Change in volume per atom and distance to the site's neighbours across point defects in crystals that contain arsenic, as calculated

The change in volume per atom and distance to the site's neighbours shown for these 13 point defects in crystals that contain arsenic are calculated values, obtained with PET-MAD-S 1.6+D3(BJ) in UPET 0.3.1.

```
crystal      crystal structure                                                                defect  change in volume (%)  mean distance to neighbours (Å)
InAs                      Pa-3                                            Sn-doped, cell of 32 atoms                  0.46                           2.6505
Ga2In4As3P3               P3m1                                                              11.1% Se                  1.31                           2.6902
Ga5SbAs4                   R3m                                            Al-doped, cell of 30 atoms                  0.00                           2.4605
Al2Ga3As5                   Cm                                             C-doped, cell of 30 atoms                 -4.34                           2.0116
Al4AsP3                  P-4m2                       25% Ge, +1.5% biaxial strain in the (001) plane                 -0.60                           2.4127
AlInAs2                    R3m                                            Sn-doped, cell of 32 atoms                  1.74                           2.6313
AlAsSe2S2                  P-4                                            Si-doped, cell of 24 atoms                 -1.74                           2.2071
In6As5N                   P31m                                            Al-doped, cell of 36 atoms                 -1.50                           1.8957
In3SbAsP                    Pm                                                              8.33% Cd                 -0.50                           2.6172
AlInAsP                    R3m  Zn-doped, −1.5% biaxial strain in the (0001) plane, cell of 28 atoms                 -1.03                           2.3760
Rb2Ca2SbAs                P4mm                       25% Ba, +1.5% biaxial strain in the (001) plane                 -0.23                           4.0229
Al3Ga2SbAs4                R3m                                            Si-doped, cell of 30 atoms                 -0.24                           2.4895
In3AsP2                   Pmm2                                             S-doped, cell of 24 atoms                 -0.40                           2.6446
```

No other crystal in the table reaches the distance to the site's neighbours of Rb2Ca2SbAs with 25% Ba, 4.0229 Å, and none falls below that of Al-doped In6As5N, 1.8957 Å. In most rows, distance to the site's neighbours and change in volume per atom move together: a larger distance to the site's neighbours usually comes with a larger change in volume per atom.

Rb2Ca2SbAs with 25% Ba and Sn-doped AlInAs2 do not fit the pattern. The distance to the site's neighbours of Rb2Ca2SbAs with 25% Ba, 4.0229 Å, is larger than that of Sn-doped AlInAs2, 2.6313 Å, but its change in volume per atom is smaller: -0.23 % versus 1.74 %. The same holds for S-doped In3AsP2 compared with Al-doped Ga5SbAs4. Although S-doped In3AsP2 has a larger distance to the site's neighbours (2.6446 Å versus 2.4605 Å), its change in volume per atom of -0.40 % is smaller than the value of 0.00 % for Al-doped Ga5SbAs4. Among the 4 crystals that contain antimony, the mean distance to the site's neighbours is 2.8975 Å, compared with 2.3911 Å among the others.